# Table of maximum atomic spin moments for crystals that contain lanthanum

CP2K 2026.2 calculations with PBE gave the maximum atomic spin moments of the 7 crystals that contain lanthanum in the table. Structures were relaxed beforehand with LDA. Unlike the other columns, the mean atomic mass is fixed by the formula alone.

| crystal | mean atomic mass (u) | max. spin moment of an atom (μB) |
|---|---|---|
| La2ScFeSe6 (P4/mmm) | 85.2 | 0.000 |
| La2TiMnO6 (Fm-3m) | 47.7 | 1.480 |
| La2ScFeO6 (P4/mmm) | 47.5 | 2.192 |
| La2MnRuO6 (Fm-3m) | 53.0 | 2.818 |
| La2MnCoO6 (Fm-3m) | 48.8 | 3.151 |
| La2MnAlO6 (P4/mmm) | 45.6 | 3.185 |
| La2AlFeO6 (Fm-3m) | 45.7 | 3.918 |

In this table, a higher mean atomic mass usually comes with a smaller maximum atomic spin moment. The tendency fails for La2MnRuO6 compared with La2TiMnO6. Its mean atomic mass is higher (53.0 u against 47.7 u), but its maximum atomic spin moment is larger (2.818 μB against 1.480 μB). The largest maximum atomic spin moment belongs to La2AlFeO6, at 3.918 μB, and the smallest maximum atomic spin moment to La2ScFeSe6, at 0.000 μB.